## Calculated maximum zone-centre phonon frequency without LO shift and volume per atom of crystals that contain bismuth

For 13 crystals that contain bismuth, the maximum zone-centre phonon frequency without LO shift and volume per atom were calculated with SevenNet at the SevenNet-l3i5 level. The results are given in the table.

| crystal | structure | max. phonon at Γ, no LO shift (cm⁻¹) | volume per atom (Å³) |
|---|---|---|---|
| AlInBi2 | R3m | 174 | 37.1 |
| SrCrCdBiSe6 | F-43m | 220 | 28.5 |
| Li2NbBiS6 | R3 | 345 | 20.9 |
| InBiSeO2 | I4mm | 484 | 17.9 |
| Sr2NbBiO6 | Pmm2 | 742 | 17.6 |
| GaInBi2O6 | P-3m1 | 514 | 15.2 |
| KZr2BiO6 | Amm2 | 722 | 15.0 |
| Lu2YBiO6 | P4/mmm | 606 | 14.9 |
| KSn2BiO6 | Amm2 | 709 | 14.1 |
| Ta2PbBi2O9 | I4/mmm | 749 | 14.0 |
| BiVO4 | Cmmm | 541 | 12.9 |
| BiNO4 | I4_1/amd | 837 | 12.7 |
| LaTi2BiO6 | R32 | 599 | 12.4 |

The volume per atom and the maximum zone-centre phonon frequency without LO shift are found to change in opposite directions in most cases. A departure from this tendency is seen for Sr2NbBiO6 and BiVO4. Although the volume per atom of Sr2NbBiO6 (17.6 Å³) is larger than that of BiVO4 (12.9 Å³), its maximum zone-centre phonon frequency without LO shift is higher, at 742 cm⁻¹ against 541 cm⁻¹. For BiVO4 and BiNO4, the volume per atom is nearly identical (12.9 Å³ and 12.7 Å³), but the maximum zone-centre phonon frequency without LO shift differs markedly (541 cm⁻¹ and 837 cm⁻¹). For the 10 entries that contain oxygen, the volume per atom averages 14.7 Å³. The remaining entries average 28.8 Å³. The extremes of the volume per atom are given by AlInBi2 with 37.1 Å³ at the upper end and by LaTi2BiO6 with 12.4 Å³ at the lower end.